What follows is a table of band gap and volume per atom for 11 crystals of space group C2 that contain oxygen, computed with the unnamed code at the r2SCAN+D3(BJ)-ATM level.

| crystal | band gap (eV) | volume per atom (Å³) |
|---|---|---|
| Y2TaNbO8 | 4.163 | 12.2 |
| Si2GeO6 | 5.619 | 12.7 |
| Si2SnO6 | 4.111 | 13.7 |
| MgHfSi2O7 | 5.546 | 11.4 |
| NbBr2O | 1.100 | 23.2 |
| Na3LiNb4O12 | 4.215 | 13.3 |
| Bi4S3O3 | 1.250 | 21.7 |
| Bi4Se3O3 | 1.009 | 23.8 |
| As4S3O3 | 2.441 | 20.6 |
| Si4GeSnO12 | 4.480 | 13.2 |
| P4S3O3 | 2.307 | 18.8 |

As a rule, though not without exceptions, the crystals whose volume per atom is larger are those whose band gap is smaller. Set against Y2TaNbO8, Si4GeSnO12 breaks the pattern: with 13.2 Å³ its volume per atom is larger than the 12.2 Å³ of Y2TaNbO8, but with 4.480 eV its band gap is larger than the 4.163 eV of Y2TaNbO8. Averaged over the 4 crystals that contain silicon, the band gap is 4.939 eV. For the remaining crystals the mean is 2.355 eV.